## Crystals of space group Cm that contain nitrogen: computed volume per atom and effective electron mass

Below you find the volume per atom and effective electron mass for 10 crystals of space group Cm that contain nitrogen. The numbers are calculated values. We used PBEsol in Quantum ESPRESSO 7.5.

```
crystal      volume per atom (Å³)  electron mass (mₑ)
Al2PN                        14.7                 0.2
InAlN2                       12.8                 0.2
YScIn2N4                     12.6                 0.2
Y2Sc2AlN5                    12.1                 0.3
Sc2GaIn3N6                   11.6                 0.2
Al4GaIn2BN8                  11.1                 0.2
ZrTiN2O                      10.8                 1.2
Hf2Si3GeN8                   10.5                 0.4
Sc3AlGaN5                    10.3                 0.4
AlB3PN3                       9.9                 0.7
```

The volume per atom and the effective electron mass mostly move in opposite directions here. Where the volume per atom is larger, the effective electron mass is usually smaller. Take Y2Sc2AlN5 and Al4GaIn2BN8. The volume per atom of Y2Sc2AlN5 is larger, 12.1 Å³ against 11.1 Å³. But its effective electron mass is larger, 0.3 mₑ against 0.2 mₑ. Compare ZrTiN2O with Sc3AlGaN5 as well. For ZrTiN2O, the volume per atom is larger: 10.8 Å³ against 10.3 Å³. The effective electron mass of ZrTiN2O is larger all the same, with 1.2 mₑ against 0.4 mₑ.